**Computed density of states near the Fermi level, density and mean nearest-neighbour distance for a set of crystals of space group R3m that contain carbon**

The following table gives calculated values for the density of states near the Fermi level, density and mean nearest-neighbour distance of 11 crystals of space group R3m that contain carbon. The calculations were carried out in the unnamed code with rVV10. The mean atomic mass is included for comparison. It is fixed by the formula and is not a computed result.

| crystal | DOS within 0.2 eV of the Fermi level (states/eV per atom) | density (g/cm³) | mean atomic mass (u) | mean nearest-neighbour distance (Å) |
|---|---|---|---|---|
| HfSiSnC | 0.557 | 7.8 | 84.32 | 2.2367 |
| TaSnPbC | 0.484 | 9.2 | 129.72 | 2.3916 |
| SiSnPbC | 0.399 | 7.3 | 91.50 | 2.2824 |
| GeSn5C4 | 0.253 | 6.2 | 71.42 | 2.2714 |
| GeSn4C3 | 0.235 | 6.1 | 72.94 | 2.2815 |
| Si4GeC3 | 0.230 | 3.3 | 27.63 | 1.9703 |
| B2TeC | 0.219 | 5.1 | 40.31 | 1.8037 |
| Sn2C3 | 0.204 | 6.1 | 54.69 | 1.9228 |
| Si2GeC2 | 0.188 | 3.7 | 30.56 | 1.9129 |
| Ge2C3 | 0.155 | 5.2 | 36.26 | 1.8041 |
| GeSn2C2 | 0.128 | 6.0 | 66.81 | 2.0774 |

In most cases, a crystal whose mean atomic mass is higher also has a density that is higher. The trend does not hold for SiSnPbC and HfSiSnC. Although the mean atomic mass of SiSnPbC is higher (91.50 u compared with 84.32 u), its density of 7.3 g/cm³ is lower than the 7.8 g/cm³ of HfSiSnC. Although the atoms of SiSnPbC are heavier on average than those of HfSiSnC, SiSnPbC has the lower density. This follows from the volumes per atom, 20.726 Å³ for SiSnPbC and 17.866 Å³ for HfSiSnC. Density equals mean atomic mass divided by volume per atom, and here the larger volume outweighs the larger mass. It is useful to divide the table into two groups. For the 7 crystals that contain tin, the mean density is 7.0 g/cm³. For the other crystals it is 4.3 g/cm³.